This table collects calculated values for 8 crystals of two elements. The properties shown are formation energy, density and mean nearest-neighbour distance, and every value comes from SevenNet-l3i5 calculations in SevenNet 0.13.0.

| crystal | structure | formation energy (eV/atom) | density (g/cm³) | mean nearest-neighbour distance (Å) |
|---|---|---|---|---|
| SiO2 | I-4 | −2.798 | 2.0 | 1.62 |
| Zr3N | P6_322 | −1.000 | 6.5 | 2.27 |
| W2B | I4/mcm | −0.300 | 16.8 | 2.40 |
| Fe2As | P4/nmm | −0.142 | 8.1 | 2.45 |
| Ti3Ni5 | Im-3m | −0.346 | 7.3 | 2.53 |
| CoPt2 | I4/mmm | −0.116 | 17.9 | 2.61 |
| Mg2Ni | P6_222 | −0.176 | 3.5 | 2.64 |
| NbRu | CsCl type | −0.179 | 10.0 | 2.76 |

Comparing any two crystals in the table, the one with the higher formation energy will usually have the larger mean nearest-neighbour distance too. This is a general pattern rather than a rule without exceptions. We can see an exception when we compare Fe2As with NbRu. Fe2As has the higher formation energy (−0.142 eV/atom against −0.179 eV/atom), and yet its mean nearest-neighbour distance of 2.45 Å is smaller than the 2.76 Å of NbRu.